Calculations with r2SCAN in the unnamed code gave the band gaps of 8 crystals of space group C2/m that contain nitrogen, which are listed here. The calculations used structures previously relaxed with rVV10. The column of mean atomic mass follows from composition alone.

| crystal | mean atomic mass (u) | band gap (eV) |
|---|---|---|
| AlB3N4 | 14.43 | 3.20 |
| AlBN2 | 16.45 | 3.39 |
| B2PN | 16.65 | 0.97 |
| ScBN2 | 20.95 | 0.00 |
| B2AsN | 27.64 | 0.00 |
| InBN2 | 38.41 | 0.25 |
| B2SbN | 39.35 | 0.00 |
| BSbN2 | 40.15 | 0.20 |

As a rule, though with exceptions, the crystals with a larger band gap have a lower mean atomic mass. The tendency does not hold for InBN2 and ScBN2. Although InBN2 has the larger band gap, 0.25 eV compared with 0.00 eV, its mean atomic mass of 38.41 u is higher than the 20.95 u of ScBN2.